**Crystals of space group P4/nmm: densities of states near the Fermi level**

For 6 crystals of space group P4/nmm, the table gives the densities of states near the Fermi level as calculated with AM05 in SIESTA 5.4.2. The crystal structures used here are relaxed beforehand with PBEsol. The mean atomic mass needs no calculation, since the formula fixes it.

| crystal | DOS within 0.2 eV of the Fermi level (states/eV per atom) | mean atomic mass (u) |
|---|---|---|
| TaMoN | 0.25 | 97 |
| NbGeSb | 0.26 | 96 |
| ZrCuSi2 | 0.42 | 53 |
| MgMnSb2 | 0.54 | 81 |
| TaRuN | 0.72 | 99 |
| LaMnSi | 0.80 | 74 |

At the top of the range for density of states near the Fermi level stands LaMnSi with 0.80 states/eV per atom. At the bottom stands TaMoN with 0.25 states/eV per atom. Across the table, mean atomic mass and density of states near the Fermi level vary without a clear pattern between them.